Young's modulus and Debye temperature for a set of crystals of three elements

Listed: Young's modulus and Debye temperature of 12 crystals of three elements, computed with PET-OMat-S+D3(BJ) in UPET.

```
crystal      structure  Young's modulus (GPa)  elastic Debye temperature (K)
RbMgSb          P4/nmm                  34.08                            192
Cd6TeS5           P31m                  40.91                            194
Cd4SnS6             Cc                  46.41                            224
Cd2AsP3             C2                  56.36                            250
Zn3HgSe4          P3m1                  58.31                            219
Ga2InAs3          P3m1                  78.93                            273
SiGeSn2            R3m                  79.55                            275
Al4As3P          P-43m                 104.11                            409
LiTlC     half-Heusler                 148.08                            358
FeSeS         P2_12_12                 265.70                            562
AlBN2             P3m1                 357.64                           1070
ScAlN2            Pmmn                 394.20                            952
```

Of all entries, AlBN2 has the highest Debye temperature (1070 K) and RbMgSb the lowest (192 K). A tendency is seen: as the Debye temperature rises, the Young's modulus mostly rises with it. The trend is not followed by Cd4SnS6 and Zn3HgSe4. The Debye temperature of Cd4SnS6 is higher (224 K, against 219 K for Zn3HgSe4), while the Young's modulus of Cd4SnS6, at 46.41 GPa, is lower than the 58.31 GPa of Zn3HgSe4. The 3 crystals that contain aluminium have a mean Debye temperature of 810 K, the others a mean of 283 K.